Calculated band gap and surface energy of films with (110) faces

This table summarizes calculated values of band gap and surface energy for 12 films with (110) faces. Each value comes from r2SCAN+rVV10, as implemented in the unnamed plane-wave code.

| crystal | crystal structure | film | band gap (eV) | surface energy (J/m²) |
|---|---|---|---|---|
| Nb8In(110) | I4/mmm | 6.9 Å | 0.0 | 2.9 |
| HfNiGe(110) | half-Heusler | 10.2 Å | 0.0 | 2.6 |
| NiSi(110) | Pnma | 7.0 Å | 0.0 | 2.4 |
| Cu(110) | fcc | 8.8 Å | 0.0 | 2.1 |
| YPtSb(110) | half-Heusler | 4.6 Å | 0.2 | 1.4 |
| ScInN2(110) | P4/mmm | 4.5 Å | 0.3 | 1.3 |
| TiO2(110) | Pbcn | 3.5 Å | 3.6 | 1.0 |
| GaP(110) | zinc blende | 3.9 Å | 2.1 | 0.8 |
| ScAl2GaP4(110) | P4/mmm | 12.9 Å | 0.0 | 0.8 |
| Mn2As2O7(110) | C2/m | 10.4 Å | 1.5 | 0.6 |
| MgZnTe2(110) | I-42d | 15.5 Å | 2.6 | 0.5 |
| HgZnTe2(110) | I-42d | 6.7 Å | 1.5 | 0.4 |

On the whole, the band gap is smaller where the surface energy is higher, although the trend is not strict. An example of an exception is provided by TiO2(110) and HgZnTe2(110). The surface energy is higher for TiO2(110) (1.0 J/m²) than for HgZnTe2(110) (0.4 J/m²), but the band gap is larger for TiO2(110), at 3.6 eV against 1.5 eV. Among these crystals, Nb8In(110) has the highest surface energy, at 2.9 J/m², while HgZnTe2(110) has the lowest, at 0.4 J/m².